Calculated volume per atom and formation energy of crystals that contain sulfur

We begin with a table of 13 crystals that contain sulfur and their volume per atom and formation energy. The values come from calculations with MACE-MPA-0+D3(BJ), carried out in MACE.

```
crystal,structure,volume per atom (Å³),formation energy (eV/atom)
SnS2,I-42d,26.18,-0.4311
LaLuS3,Pnma,23.37,-2.3097
In3Sb3SeS8,Cm,23.03,-0.5109
ZrHf2S6,C2/m,21.71,-1.6800
ZrHfVS6,P3m1,20.06,-1.3550
MgZn4S5,R3m,20.05,-0.9882
ZnGa2S4,R3m,19.88,-0.7170
ZrS2,Pca2_1,19.38,-1.5748
Na3S2O,P3,18.54,-1.1362
Mo2SeS3,Pmm2,18.30,-0.9155
W2SeS3,Pm,18.28,-0.8548
WMo3S8,Pmm2,17.86,-0.9815
Lu4SO5,C2,14.74,-3.5378
```

- The volume per atom ranges from 14.74 Å³ for Lu4SO5 to 26.18 Å³ for SnS2.
- Knowing the volume per atom of a crystal here tells us little about its formation energy.
- LaLuS3 and In3Sb3SeS8 have nearly the same volume per atom (23.37 Å³ and 23.03 Å³), but clearly different formation energies: −2.3097 eV/atom and −0.5109 eV/atom.